Using optB88-vdW as implemented in CP2K, we computed the band gaps of 11 crystals that contain tin. The table below summarizes these values. All structures had previously been relaxed with rev-vdW-DF2, a different method from the one used for the properties. The mean atomic mass in the table is not a calculated result, but follows directly from the chemical formula.

| crystal | band gap (eV) | mean atomic mass (u) |
|---|---|---|
| SnBiSbTe4 (R3m) | 0.259 | 137 |
| Mo3SnTe5Se3 (P3m1) | 0.000 | 107 |
| SnSe (Pnma) | 0.589 | 99 |
| Sn3SeS2 (C2/m) | 0.238 | 83 |
| HfSnS4 (C2/m) | 0.000 | 71 |
| W2MoSnS8 (P-6m2) | 0.000 | 70 |
| Sn2SeS3 (P3m1) | 0.583 | 69 |
| SnO (P4/nmm) | 0.259 | 67 |
| SnO (Pbcm) | 1.792 | 67 |
| TiSn4Se2S8 (P3m1) | 0.223 | 62 |
| CrWSn2S8 (Pmm2) | 0.000 | 61 |

No clear connection between the band gap and the mean atomic mass emerges from these values.